**Mean nearest-neighbour distance and formation energy in a set of crystals of space group I4/mmm that contain vanadium**

Using UPET 0.3.1 with PET-OMat-S, the mean nearest-neighbour distance and formation energy of 13 crystals of space group I4/mmm that contain vanadium were calculated, and they are listed in the following table.

| crystal | mean nearest-neighbour distance (Å) | formation energy (eV/atom) |
|---|---|---|
| NbV2B3 | 2.14 | -0.423 |
| Hf2Nb2VN5 | 2.15 | -1.285 |
| VPd3 | 2.74 | -0.259 |
| Ta2V | 2.75 | 0.026 |
| Hf2VC3 | 2.17 | -0.710 |
| SrVSb2 | 2.97 | -0.421 |
| ZrV2C3 | 2.06 | -0.467 |
| HfV2Co2 | 2.43 | 0.059 |
| VW2 | 2.69 | -0.087 |
| VCo2Si2 | 2.32 | -0.354 |
| ZrV2 | 2.66 | 0.085 |
| HfV2CN2 | 2.05 | -0.936 |
| Nb4VN5 | 2.15 | -0.949 |

The formation energy of ZrV2, 0.085 eV/atom, is the highest value in the table, and that of Hf2Nb2VN5, -1.285 eV/atom, is the lowest. Crystals with a higher formation energy mostly have a larger mean nearest-neighbour distance as well. The tendency does not hold for HfV2Co2 and SrVSb2. Although the formation energy of HfV2Co2 is higher (0.059 eV/atom against -0.421 eV/atom), its mean nearest-neighbour distance is smaller (2.43 Å against 2.97 Å). For the 3 crystals that contain nitrogen, the mean formation energy comes to -1.057 eV/atom. The remaining crystals have a mean of -0.255 eV/atom.